Calculated values (PBE+U, VASP) of the maximum atomic spin moment and volume per atom for 12 crystals of space group P6_3mc follow. The formula alone determines the mean atomic mass given in the table.

| crystal | max. spin moment of an atom (μB) | volume per atom (Å³) | mean atomic mass (u) |
|---|---|---|---|
| Ba3VBO7 | 0.00 | 17.32 | 49 |
| Gd3Cu8Pb4 | 6.97 | 19.61 | 121 |
| MnBi4O8 | 4.49 | 16.98 | 78 |
| Gd8Ga3Co | 7.02 | 26.43 | 127 |
| Fe2Ni3GeO8 | 4.20 | 10.51 | 35 |
| Cs3K3MnO4 | 4.50 | 23.54 | 58 |
| NaVBe4O7 | 0.00 | 8.48 | 17 |
| Sr3MnRu2O9 | 4.26 | 13.00 | 44 |
| BaLaFe4O7 | 4.15 | 15.80 | 47 |
| Rb6NiO4 | 1.78 | 22.47 | 58 |
| LiGdSn | 7.00 | 23.94 | 94 |
| Eu3Zn4Co5Ni3 | 6.76 | 16.41 | 79 |

As a rule, a higher mean atomic mass goes with a larger volume per atom, though not in every case. Eu3Zn4Co5Ni3 and Cs3K3MnO4 do not fit. The mean atomic mass is higher for Eu3Zn4Co5Ni3 (79 u against 58 u), while the volume per atom of Eu3Zn4Co5Ni3 is smaller (16.41 Å³ against 23.54 Å³). Mean volume per atom: 23.33 Å³ for the 3 crystals that contain gadolinium, 16.06 Å³ for the rest. The largest volume per atom in the table belongs to Gd8Ga3Co (26.43 Å³), the smallest to NaVBe4O7 (8.48 Å³).